I calculated the Fermi velocity, formation energy and density of states near the Fermi level of 15 crystals of space group C2/m with PBEsol. The program used was VASP. The results are collected in the table.

```
crystal   mean Fermi velocity (×10⁵ m/s)  formation energy (eV/atom)  DOS within 0.2 eV of the Fermi level (states/eV per atom)
Al2NiRh                             4.31                       -0.56                                                        0.6
Al3Pt                               8.05                       -0.49                                                        0.3
ZnCuS2                              5.85                       -0.32                                                        0.3
FePt                                3.43                       -0.15                                                        0.8
TaNbMo2                             6.68                       -0.09                                                        0.7
AgAu3                              11.94                       -0.04                                                        0.3
FePd                                3.77                       -0.02                                                        0.7
AlGaSbAs                           10.84                        0.00                                                        0.3
CoPt2Rh                             2.98                        0.01                                                        1.4
Au3Pt                               7.52                        0.03                                                        0.4
GaInSbP                            10.39                        0.08                                                        0.4
CuAg                                9.92                        0.09                                                        0.3
In3Cu                              10.49                        0.09                                                        0.4
In2CuSn                            11.14                        0.09                                                        0.4
Co2CuRu                             2.12                        0.24                                                        1.5
```

Among these crystals, the Fermi velocity is highest for AgAu3, with 11.94 ×10⁵ m/s. It is lowest for Co2CuRu, with 2.12 ×10⁵ m/s. The density of states near the Fermi level and the Fermi velocity seem to move in opposite directions. There may be exceptions to this.

One exception can be seen when GaInSbP is compared with ZnCuS2. GaInSbP has the higher density of states near the Fermi level, 0.4 states/eV per atom against 0.3 states/eV per atom. But its Fermi velocity is higher, 10.39 ×10⁵ m/s against 5.85 ×10⁵ m/s. Of the crystals in the table, 3 contain indium. Their mean Fermi velocity is 10.67 ×10⁵ m/s. The mean Fermi velocity of all others is 6.45 ×10⁵ m/s.